Calculated shear modulus, volume per atom and maximum zone-centre phonon frequency without LO shift of crystals that contain tin

The table that follows gathers 8 crystals that contain tin together with their shear modulus, volume per atom and maximum zone-centre phonon frequency without LO shift. The values are not measured but calculated, with PBE+D3(BJ) as implemented in VASP.

| crystal | structure | shear modulus (GPa) | volume per atom (Å³) | max. phonon at Γ, no LO shift (cm⁻¹) |
|---|---|---|---|---|
| PtSnS4 | P2/m | 30.3 | 20.03 | 332.6 |
| ReSnS4 | P-6m2 | 13.4 | 19.62 | 397.2 |
| SnPb3I8 | P2/m | 6.4 | 41.80 | 128.8 |
| SnO2 | P6_3mc | 44.4 | 13.27 | 537.8 |
| ZnSn3O4 | Amm2 | 20.6 | 17.42 | 497.6 |
| PtSnS4 | P3m1 | 26.9 | 20.49 | 353.3 |
| PtSnSeS3 | Pm | 28.8 | 20.79 | 322.6 |
| ZrHfSn2S8 | P3m1 | 22.9 | 22.30 | 357.4 |

No crystal in the table exceeds SnPb3I8 in volume per atom (41.80 Å³), and none falls below SnO2 (13.27 Å³). By and large, maximum zone-centre phonon frequency without LO shift and volume per atom run against each other in this table. A counterexample: ZrHfSn2S8 (maximum zone-centre phonon frequency without LO shift 357.4 cm⁻¹, volume per atom 22.30 Å³) and PtSnS4 (P2/m) (maximum zone-centre phonon frequency without LO shift 332.6 cm⁻¹, volume per atom 20.03 Å³). The maximum zone-centre phonon frequency without LO shift of ZrHfSn2S8 is higher, yet its volume per atom is larger.